**Calculated density and lattice parameter a for crystals of space group P6/mmm that contain copper**

Below are the density and lattice parameter a of 17 crystals of space group P6/mmm that contain copper. All values were calculated with PET-OMat-S in UPET 0.3.1.

```
crystal   density (g/cm³)  a (Å)
SrCu5                6.98   5.26
LuCu5                9.41   4.96
ThCu2H2              9.95   4.30
MgCu2                5.79   4.24
LaNi3Cu2             8.30   5.08
NaLaCu10             7.26   5.11
CuGe                 7.02   5.11
CaHfCu10             8.21   4.94
CaCu5                6.54   5.09
LaCu3Sn2             7.76   5.81
LaCu5                7.96   5.19
LaCu3Pt2            11.61   5.27
SrScCu10             7.10   5.05
PrCu3C2              8.08   5.20
CuSn                 7.68   5.38
LiCu2                5.86   4.21
LaCu2                7.11   4.35
```

Comparing the lattice parameter a with the density across the table reveals no clear pattern. ThCu2H2 and LaCu2 have nearly the same lattice parameter a (4.30 Å and 4.35 Å) but clearly different densities (9.95 g/cm³ and 7.11 g/cm³). Among these crystals, the lattice parameter a is largest for LaCu3Sn2 (5.81 Å) and smallest for LiCu2 (4.21 Å).